# A data brief on films that contain magnesium: mean nearest-neighbour distance and surface energy

Listed here are 9 films that contain magnesium together with their mean nearest-neighbour distance and surface energy. The values come from MACE-MPA-0 calculations run in MACE.

\begin{tabular}{lrrrr}
\hline
crystal & crystal structure & film & mean nearest-neighbour distance (Å) & surface energy (J/m²) \\
\hline
MgZnCd2Te4(010) & Cm & 11.5 Å & 2.7423 & 0.19 \\
MgCdTe2(110) & I-42d & 9.1 Å & 2.7877 & 0.23 \\
MgZnSeS(11-20) & P3m1 & 4.0 Å & 2.3437 & 0.28 \\
MgZn2S3(100) & I-4m2 & 7.7 Å & 2.3314 & 0.46 \\
MgZn4CdO6(010) & Cm & 10.0 Å & 1.9751 & 0.85 \\
La2MgTiO6(010) & P2\_1/c & 5.6 Å & 2.0096 & 0.97 \\
MgSnO3(0001) & R-3 & 19.0 Å & 2.0359 & 1.01 \\
MgZn2CdO4(110) & Amm2 & 7.7 Å & 1.9526 & 1.01 \\
MgCdO2(10-10) & R-3m & 5.4 Å & 2.0156 & 1.37 \\
\hline
\end{tabular}

The surface energy is highest for MgCdO2(10-10) and lowest for MgZnCd2Te4(010), with values of 1.37 J/m² and 0.19 J/m². In most cases, a crystal whose surface energy is higher has a smaller mean nearest-neighbour distance. One exception is MgSnO3(0001). Its surface energy of 1.01 J/m² is higher than the 0.85 J/m² of MgZn4CdO6(010), but its mean nearest-neighbour distance, 2.0359 Å, is larger than that of MgZn4CdO6(010), 1.9751 Å. On average, the surface energy is 1.04 J/m² for the 5 crystals that contain oxygen, and 0.29 J/m² for the rest.